Using VASP with r2SCAN, we calculated the Fermi velocity and density of states near the Fermi level of 7 crystals of three elements. Here are the numbers. For the structures, we relied on a prior relaxation with PBEsol. Unlike the other columns, the mean atomic mass is simply worked out from the formula.

```json
[
  {"crystal": "AuSbTe2 (P3m1)", "mean Fermi velocity (×10⁵ m/s)": 4.4, "mean atomic mass (u)": 143.5, "DOS within 0.2 eV of the Fermi level (states/eV per atom)": 0.30},
  {"crystal": "ZnCd2Pt (P4/mmm)", "mean Fermi velocity (×10⁵ m/s)": 9.5, "mean atomic mass (u)": 121.3, "DOS within 0.2 eV of the Fermi level (states/eV per atom)": 0.35},
  {"crystal": "AlCoAu (P3m1)", "mean Fermi velocity (×10⁵ m/s)": 5.3, "mean atomic mass (u)": 94.3, "DOS within 0.2 eV of the Fermi level (states/eV per atom)": 0.37},
  {"crystal": "Ti2SiGe (Pmmm)", "mean Fermi velocity (×10⁵ m/s)": 4.1, "mean atomic mass (u)": 49.1, "DOS within 0.2 eV of the Fermi level (states/eV per atom)": 0.52},
  {"crystal": "NiPtMo (Imm2)", "mean Fermi velocity (×10⁵ m/s)": 4.5, "mean atomic mass (u)": 116.6, "DOS within 0.2 eV of the Fermi level (states/eV per atom)": 0.63},
  {"crystal": "Co2NiPt (Pmmm)", "mean Fermi velocity (×10⁵ m/s)": 3.5, "mean atomic mass (u)": 92.9, "DOS within 0.2 eV of the Fermi level (states/eV per atom)": 0.78},
  {"crystal": "MnFe2Si (Heusler)", "mean Fermi velocity (×10⁵ m/s)": 1.5, "mean atomic mass (u)": 48.7, "DOS within 0.2 eV of the Fermi level (states/eV per atom)": 0.91}
]
```

Broadly speaking, the crystals whose density of states near the Fermi level is higher are the ones whose Fermi velocity is lower. One exception is AlCoAu compared with AuSbTe2: AlCoAu has the higher density of states near the Fermi level of the two (0.37 states/eV per atom against 0.30 states/eV per atom), yet its Fermi velocity is higher (5.3 ×10⁵ m/s against 4.4 ×10⁵ m/s). For the Fermi velocity, the range runs from 1.5 ×10⁵ m/s for MnFe2Si up to 9.5 ×10⁵ m/s for ZnCd2Pt.